**Data for crystals of four elements: calculated formation energy, mean nearest-neighbour distance and minimum direct gap**

We calculated the formation energy, mean nearest-neighbour distance and minimum direct gap of 9 crystals of four elements with PBEsol. The calculations were run in VASP, and the results are collected in the table below.

| crystal | formation energy (eV/atom) | mean nearest-neighbour distance (Å) | minimum direct gap (eV) |
|---|---|---|---|
| KLiH2O2 (Pm) | -1.435 | 1.391 | 3.120 |
| K3NaCr2O8 (P-3m1) | -2.055 | 1.915 | 2.957 |
| Ga2InBiO6 (R3) | -1.666 | 2.011 | 2.526 |
| SrSc2ZrO6 (P4/mmm) | -2.984 | 2.126 | 1.382 |
| Lu2YBiO6 (P4/mmm) | -2.542 | 2.233 | 0.437 |
| Sr2ZrHfN4 (C2/m) | -1.520 | 2.335 | 0.651 |
| Mn2CuBiSe4 (Cm) | -0.223 | 2.454 | 0.729 |
| LiLu4AlSe8 (F-43m) | -1.577 | 2.540 | 0.597 |
| NaTlSb2Te4 (C2/m) | -0.320 | 3.088 | 0.687 |

- As a rule, crystals with a larger mean nearest-neighbour distance have a smaller minimum direct gap, though the tendency is not strict.
- One exception is NaTlSb2Te4. Its mean nearest-neighbour distance is larger than that of Lu2YBiO6 (3.088 Å against 2.233 Å), yet its minimum direct gap is larger (0.687 eV against 0.437 eV).
- Among these crystals the mean nearest-neighbour distance is largest for NaTlSb2Te4 and smallest for KLiH2O2, with values of 3.088 Å and 1.391 Å.